Scope: 14 crystals that contain sulfur. Quantities: band gaps. Method: revPBE, run in Elk 10.4.9. Structural relaxation was done separately, with PBEsol, prior to these calculations. The mean atomic mass is given for reference. It comes from the formula, not from the calculations.

| crystal | mean atomic mass (u) | band gap (eV) |
|---|---|---|
| Pb2SeS (P4/mmm) | 131.4 | 0.22 |
| SnPb2SeS2 (P-3m1) | 112.7 | 0.00 |
| CdPb2SeS2 (P-3m1) | 111.7 | 0.64 |
| RbBiS2 (R-3m) | 89.6 | 1.48 |
| Y4Sb2S3 (P-6m2) | 77.3 | 0.00 |
| SnS (rock salt) | 75.4 | 0.00 |
| Y4SbAsS3 (P-6m2) | 72.1 | 0.00 |
| MgCd2SeS2 (P3m1) | 65.4 | 1.27 |
| MgSnSeS (R3m) | 63.5 | 0.48 |
| MgCdSeS (R3m) | 61.9 | 0.89 |
| CoMo2S4 (C2/m) | 54.2 | 0.00 |
| MgZnSeS (R3m) | 50.2 | 0.63 |
| LiInS2 (Pmmm) | 46.5 | 0.38 |
| LiAlS2 (Pmmm) | 24.5 | 0.76 |

Sorting by mean atomic mass gives no clear ordering of the band gap. These calculations do not show whether all of these crystals can be made. Some exist only on paper.